# Mean nearest-neighbour distance and formation energy for a set of crystals of space group Pm

Using VASP 6.6.1 with PBE+D3(BJ), mean nearest-neighbour distance and formation energy were computed for 14 crystals of space group Pm, and these values make up the table below.

```
crystal       mean nearest-neighbour distance (Å)  formation energy (eV/atom)
Re4Te2Se5S                                 2.5072                     −0.1463
Bi2As2Te3Se3                               2.8071                     −0.1477
VInP2I2                                    2.5541                     −0.1674
GaSb3Te4Se2                                2.8212                     −0.1758
InSb3Te5Se                                 2.9619                     −0.1840
Pt4Te3Se4S                                 2.5500                     −0.3694
VInP2Cl2                                   2.4295                     −0.5089
Al8Te3Se3S2                                2.4472                     −0.5482
VWMo2Se8                                   2.5185                     −0.5517
ZrSn3Se5S3                                 2.6248                     −0.6560
TiSn3S8                                    2.5193                     −0.7013
CdGeI4                                     3.0007                     −0.7472
ZrPtP2Cl2                                  2.3895                     −0.8818
Hf2I3Br3                                   2.7488                     −1.3690
```

Of all entries, CdGeI4 shows the largest mean nearest-neighbour distance (3.0007 Å), while ZrPtP2Cl2 shows the smallest (2.3895 Å). Comparing formation energy with mean nearest-neighbour distance row by row, no consistent pattern appears. As for making these crystals, the calculations leave the question open. Some of them exist only on paper.